Computed densities of states near the Fermi level of crystals of two elements

Using LDA within VASP, we calculated the densities of states near the Fermi level of 9 crystals of two elements. The results are collected in the table. Prior to these calculations, all structures had been relaxed using PBE. The mean atomic mass listed in the table is derived from the composition rather than from the calculations.

```
crystal,structure,DOS within 0.2 eV of the Fermi level (states/eV per atom),mean atomic mass (u)
Au2Pd,Cmcm,0.33,167
ZrAu2,I4/mmm,0.59,162
CuIr2,I4/mcm,1.50,149
WMo,CsCl type,0.53,140
TaMo4,Fmmm,0.55,113
Fe5Ni3,Im-3m,1.58,57
Mn3Fe5,Im-3m,1.37,56
VSi2,P6_422,0.59,36
Li3Ga,Fm-3m,0.41,23
```

Within this table, no clear relation between the mean atomic mass and the density of states near the Fermi level is apparent. Among the crystals considered, Fe5Ni3 has the highest density of states near the Fermi level (1.58 states/eV per atom), while Au2Pd has the lowest (0.33 states/eV per atom).